Table of volume per atom, density and minimum direct gap for crystals that contain nitrogen

For 10 crystals that contain nitrogen, the volume per atom, density and minimum direct gap given here come from PBEsol calculations run in VASP 6.6.1. The mean atomic mass needs no calculation of the crystal and is derived from the formula alone.

```json
[
  {"crystal": "Al5Ga5C6N2", "structure": "P3m1", "volume per atom (Å³)": 11.69, "mean atomic mass (u)": 32.42, "density (g/cm³)": 4.604, "minimum direct gap (eV)": 1.0},
  {"crystal": "Zr3Ge3N8", "structure": "C2", "volume per atom (Å³)": 12.59, "mean atomic mass (u)": 43.12, "density (g/cm³)": 5.685, "minimum direct gap (eV)": 1.5},
  {"crystal": "MgGeN2", "structure": "P3m1", "volume per atom (Å³)": 11.97, "mean atomic mass (u)": 31.24, "density (g/cm³)": 4.333, "minimum direct gap (eV)": 0.2},
  {"crystal": "Y2ScAl3N6", "structure": "P3m1", "volume per atom (Å³)": 13.37, "mean atomic mass (u)": 32.31, "density (g/cm³)": 4.012, "minimum direct gap (eV)": 2.5},
  {"crystal": "GaIn2Sb3N6", "structure": "Cm", "volume per atom (Å³)": 16.95, "mean atomic mass (u)": 62.39, "density (g/cm³)": 6.112, "minimum direct gap (eV)": 0.8},
  {"crystal": "La2AsN", "structure": "P3m1", "volume per atom (Å³)": 28.28, "mean atomic mass (u)": 91.69, "density (g/cm³)": 5.383, "minimum direct gap (eV)": 1.2},
  {"crystal": "Hf2SN2", "structure": "P6_3/mmc", "volume per atom (Å³)": 13.84, "mean atomic mass (u)": 83.41, "density (g/cm³)": 10.010, "minimum direct gap (eV)": 1.9},
  {"crystal": "YAl2BN4", "structure": "Pm", "volume per atom (Å³)": 11.99, "mean atomic mass (u)": 26.21, "density (g/cm³)": 3.632, "minimum direct gap (eV)": 2.1},
  {"crystal": "BaCN2", "structure": "R-3m", "volume per atom (Å³)": 19.89, "mean atomic mass (u)": 44.34, "density (g/cm³)": 3.702, "minimum direct gap (eV)": 3.8},
  {"crystal": "Ba3P6N8O6", "structure": "P-3", "volume per atom (Å³)": 13.06, "mean atomic mass (u)": 35.04, "density (g/cm³)": 4.456, "minimum direct gap (eV)": 4.6}
]
```

Where the mean atomic mass is higher, the density is mostly higher too. BaCN2 and Al5Ga5C6N2 go against this tendency: BaCN2 has the higher mean atomic mass (44.34 u against 32.42 u), yet its density is lower (3.702 g/cm³ against 4.604 g/cm³). BaCN2 has heavier atoms than Al5Ga5C6N2, yet it is less dense. Its volume per atom of 19.89 Å³, against 11.69 Å³ for Al5Ga5C6N2, explains this, because density is mean atomic mass divided by volume per atom. The same deviation occurs for La2AsN and GaIn2Sb3N6. With a mean atomic mass of 91.69 u against 62.39 u, La2AsN has the higher mean atomic mass, while its density (5.383 g/cm³) is lower than that of GaIn2Sb3N6 (6.112 g/cm³). Density equals mean atomic mass over volume per atom. The atoms of La2AsN are heavier than those of GaIn2Sb3N6, but they occupy more room (28.28 Å³ against 16.95 Å³), so La2AsN is the less dense crystal.

Some of these crystals exist only on paper. Calculations of this kind leave open whether they can be made.